Work function and density of states near the Fermi level of films with (110) faces

This table holds work function and density of states near the Fermi level for 9 films with (110) faces, all calculated in VASP 6.6.1 at the PBEsol level. These calculations start from structures relaxed with PBE.

| crystal | crystal structure | film | work function (eV) | DOS within 0.2 eV of the Fermi level (states/eV per atom) |
|---|---|---|---|---|
| Ti2Ag(110) | I4/mmm | 10.4 Å | 3.91 | 1.514 |
| MgCd(110) | Pmma | 6.9 Å | 3.92 | 0.418 |
| TiC(110) | rock salt | 15.3 Å | 3.99 | 0.335 |
| LiInCdNi(110) | F-43m | 9.0 Å | 4.18 | 0.438 |
| W2Si2GeC(110) | – | 9 Å, C at the surface | 4.44 | 0.555 |
| Mn2ZnAl(110) | P4/mmm | 7.7 Å | 4.45 | 0.888 |
| Mo(110) | bcc | 11.2 Å | 4.60 | 0.836 |
| NiSi2(110) | fluorite | 7.7 Å | 4.70 | 0.271 |
| AlCo(110) | CsCl type | 6.0 Å | 4.88 | 0.910 |

No clear link between work function and density of states near the Fermi level appears in these data. AlCo(110) has the largest work function, 4.88 eV. Ti2Ag(110) has the smallest, 3.91 eV.